Each row of the table is one of 14 crystals of space group Pnma. The columns give the minimum optical phonon frequency, mean nearest-neighbour distance, maximum zone-centre phonon frequency without LO shift and band gap. All entries were obtained with r2SCAN in the unnamed code.

| crystal | min. optical phonon at Γ (cm⁻¹) | mean nearest-neighbour distance (Å) | max. phonon at Γ, no LO shift (cm⁻¹) | band gap (eV) |
|---|---|---|---|---|
| PbF2 | 24 | 2.4239 | 356.5 | 4.8 |
| MgH2 | 128 | 1.9829 | 1296.0 | 2.5 |
| SrCaSi | 73 | 3.1127 | 245.5 | 0.7 |
| CoSi | 153 | 2.2648 | 468.6 | 0.0 |
| LuTa3O9 | 42 | 1.9868 | 909.3 | 3.2 |
| RuSi | 132 | 2.4363 | 427.8 | 0.0 |
| NiGe | 105 | 2.3242 | 279.2 | 0.0 |
| ThSe2 | 38 | 2.9907 | 201.0 | 1.0 |
| TiSi | 174 | 2.4760 | 464.1 | 0.0 |
| Ca2Si | 94 | 3.0230 | 269.5 | 0.5 |
| NiSi | 159 | 2.2635 | 412.6 | 0.0 |
| LaBO3 | 102 | 1.5865 | 1377.9 | 5.3 |
| Li2HIO | 30 | 1.7077 | 3691.8 | 5.0 |
| TiPtSi | 75 | 2.4694 | 449.4 | 0.0 |

Crystals with a higher minimum optical phonon frequency mostly have a smaller band gap. LaBO3 does not fit this pattern when set beside ThSe2. Its minimum optical phonon frequency is higher, 102 cm⁻¹ against 38 cm⁻¹. Its band gap is larger, 5.3 eV against 1.0 eV. The mean band gap is 4.5 eV for the 3 crystals that contain oxygen. For the rest it is 0.9 eV.